## Table: lattice parameter a and density of crystals with the bcc structure

Below are 8 crystals with the bcc structure with their lattice parameter a and density. All values were calculated with revPBE in GPAW 26.7.0.

| crystal | a (Å) | density (g/cm³) |
|---|---|---|
| W | 3.19 | 18.7 |
| Ta | 3.33 | 16.2 |
| Fe | 2.86 | 7.9 |
| Cd | 3.65 | 7.7 |
| Sn | 3.83 | 7.0 |
| In | 3.85 | 6.7 |
| Ba | 5.14 | 3.4 |
| Mg | 3.60 | 1.7 |

Broadly, the higher the density, the smaller the lattice parameter a, though the rule is not strict. Take Sn and Mg, which do not fit: the density of Sn is higher (7.0 g/cm³, against 1.7 g/cm³ for Mg), whilst its lattice parameter a is larger (3.83 Å, against 3.60 Å). The lattice parameter a is largest for Ba, at 5.14 Å, and smallest for Fe, at 2.86 Å.